### The formation energy and band gap of crystals of space group Cmmm that contain oxygen

This table gives calculated formation energy and band gap for 11 crystals of space group Cmmm that contain oxygen. The method is vdW-DF-cx, and the program is SIESTA.

```
crystal    formation energy (eV/atom)  band gap (eV)
RuPbO4                          -0.96          0.000
TiIrO4                          -2.08          0.000
GaInO2                          -1.33          0.000
TiNbO4                          -3.01          0.000
NbBiO4                          -2.10          1.458
InWO4                           -1.90          0.000
ZrHfO4                          -3.66          3.528
Ta2O5                           -2.98          2.027
BaSrHf2O6                       -3.68          3.551
SiGeO4                          -2.21          2.456
BiSbO4                          -1.22          0.496
```

The band gap and the formation energy tend to move in opposite directions: a larger band gap usually comes with a lower formation energy. Compare NbBiO4 with TiNbO4: a larger band gap for NbBiO4 (1.458 eV against 0.000 eV) comes with a higher formation energy (-2.10 eV/atom against -3.01 eV/atom).